**Calculated density of states near the Fermi level and maximum atomic spin moment of point defects in crystals that contain manganese**

The following table contains calculated density of states near the Fermi level and maximum atomic spin moment for 18 point defects in crystals that contain manganese. The calculations were done with PBEsol in the unnamed plane-wave code.

```
crystal      crystal structure                               defect  DOS within 0.4 eV of the Fermi level (states/eV per atom)  max. spin moment of an atom (μB)
MnPtSn            half-Heusler           Co-doped, cell of 24 atoms                                                        0.5                               3.6
ThMnSe3                   Cmcm                              16.7% P                                                        0.5                               3.6
MnInPd2Rh2                  Pm                               25% Au                                                        0.8                               3.5
MnFe2Ni5Pd4               Pmm2                               10% Co                                                        0.8                               3.4
MnCuO2                    C2/m           Mg-doped, cell of 36 atoms                                                        0.3                               3.2
MnCo2Sn                Heusler           Rh-doped, cell of 32 atoms                                                        0.4                               3.2
Mn5Si3                P6_3/mcm                             16.7% Sb                                                        0.9                               3.2
MnFePdSi                 F-43m                               25% Pt                                                        0.5                               3.1
MnNi3               Cu3Au type           Co-doped, cell of 32 atoms                                                        1.2                               3.0
MnCo2Ge                Heusler           Cu-doped, cell of 32 atoms                                                        0.5                               2.9
MnAl                    P4/mmm           Co-doped, cell of 32 atoms                                                        0.6                               2.3
MnCoTeC                 Pmn2_1           As-doped, cell of 32 atoms                                                        0.7                               2.3
MnCoSb6                   C2/m  Co-on-Mn antisite, cell of 32 atoms                                                        0.4                               2.2
MnCrO4                    Cmmm            N-doped, cell of 24 atoms                                                        0.4                               2.1
Mn2Co2N                   Cmmm         Mn vacancy, cell of 24 atoms                                                        1.0                               2.1
Mn3Al10               P6_3/mmc           Re-doped, cell of 26 atoms                                                        0.5                               1.0
MnSi                     P2_13  Si-on-Mn antisite, cell of 32 atoms                                                        0.7                               0.9
MnGa4                    Im-3m           Cu-doped, cell of 30 atoms                                                        0.4                               0.9
```

The 3 crystals that contain palladium have a mean maximum atomic spin moment of 3.3 μB, compared with 2.4 μB for the others. For these crystals, knowing the density of states near the Fermi level says little about the maximum atomic spin moment.